**Crystals that contain oxygen, minimum direct gaps**

Calculated values of the minimum direct gaps follow for 10 crystals that contain oxygen. The method is HSE06, and the program is the unnamed code. The crystal structures had been relaxed with LDA beforehand. Unlike the other columns, the mean atomic mass is fixed by the chemical formula.

```
crystal            structure  minimum direct gap (eV)  mean atomic mass (u)
MgGeO3                   R-3                      6.3                    29
HfO2                  rutile                      5.8                    70
LiGaO2              P6_3/mmc                      4.7                    27
NaTaO3      cubic perovskite                      4.6                    50
BaSr2Zn3O6                C2                      4.0                    50
SrTiO3      cubic perovskite                      3.8                    37
BaTiO3                  P4mm                      3.6                    47
MgIn2SiO6               I4/m                      2.3                    38
In2CdSiO6               I4/m                      1.8                    47
WMoO6                 P42_12                      1.6                    47
```

For these crystals, the minimum direct gap gives no clear indication of the mean atomic mass. In the table, MgGeO3 has the largest minimum direct gap, at 6.3 eV, and WMoO6 has the smallest minimum direct gap, at 1.6 eV.